# Elastic constant C11, Poisson's ratio and elastic constant C33 of crystals of space group I4mm

The values below are calculated, not measured. They give the elastic constant C11, Poisson's ratio and elastic constant C33 of 12 crystals of space group I4mm, from MACE-MPA-0 runs in MACE.

```
crystal     C11 (GPa)  Poisson's ratio  C33 (GPa)
BaCa3Sb2O          79            0.244         62
InCu2Au2Bi         95            0.385        104
LiGdAl3           102            0.257         86
NiMoGe            195            0.417        226
VCoNiSi6          200            0.326        199
CaLaAlO4          260            0.266        237
CoPt3Si4          296            0.340        415
WSiGe             388            0.216        409
HfTi2N2O          421            0.324        337
HfNbVN3           465            0.337        466
Zr2Ta3C2N3        515            0.340        530
HfTaNbC3          602            0.230        674
```

In this table, the Poisson's ratio and the elastic constant C11 show no clear relation. The Poisson's ratio is highest for NiMoGe (0.417) and lowest for WSiGe (0.216).